# Crystals of three elements: band gap, volume per atom and formation energy

The table lists the band gap, volume per atom and formation energy of 16 crystals of three elements. All values were calculated with r2SCAN+D3(BJ) in the unnamed plane-wave code.

\begin{tabular}{lrrr}
\hline
crystal & band gap (eV) & volume per atom (Å³) & formation energy (eV/atom) \\
\hline
TeH8C13 (P2/c) & 2.3 & 11.40 & 0.0411 \\
In2GeTe (I-42d) & 0.3 & 32.25 & -0.2258 \\
B6SbP5 (P31m) & 1.2 & 12.42 & -0.3102 \\
VGeS4 (I4\_1md) & 0.0 & 18.65 & -0.5634 \\
WSnS4 (Imma) & 0.0 & 22.18 & -0.5742 \\
NbTeSe (P-3m1) & 0.0 & 24.45 & -0.7121 \\
In4Se3S3 (P2/m) & 0.5 & 24.30 & -0.7284 \\
VSnS4 (C2/m) & 0.0 & 20.52 & -0.7515 \\
WMo3S8 (Pmm2) & 1.0 & 17.92 & -1.0510 \\
Zr3TiSe8 (Pmm2) & 0.6 & 26.03 & -1.3672 \\
Zr3CN2 (C2/m) & 0.0 & 12.26 & -1.7564 \\
YIn3O6 (Pc) & 2.5 & 12.64 & -2.3532 \\
AlInO3 (R32) & 3.3 & 10.46 & -2.5185 \\
AlHO2 (Cmc2\_1) & 6.3 & 7.89 & -2.5233 \\
YVO4 (I4\_1/a) & 3.2 & 11.69 & -3.2982 \\
MgHfO3 (R-3) & 5.6 & 11.35 & -3.4524 \\
\hline
\end{tabular}

Crystals with a larger volume per atom tend to have a smaller band gap. The trend is not strict. The trend does not hold for Zr3TiSe8 and VGeS4. Zr3TiSe8 has a larger volume per atom than VGeS4 (26.03 Å³ and 18.65 Å³). Its band gap of 0.6 eV is still larger than the 0.0 eV of VGeS4. TeH8C13 and MgHfO3 have nearly the same volume per atom, at 11.40 Å³ and 11.35 Å³. Their band gaps differ clearly, at 2.3 eV and 5.6 eV.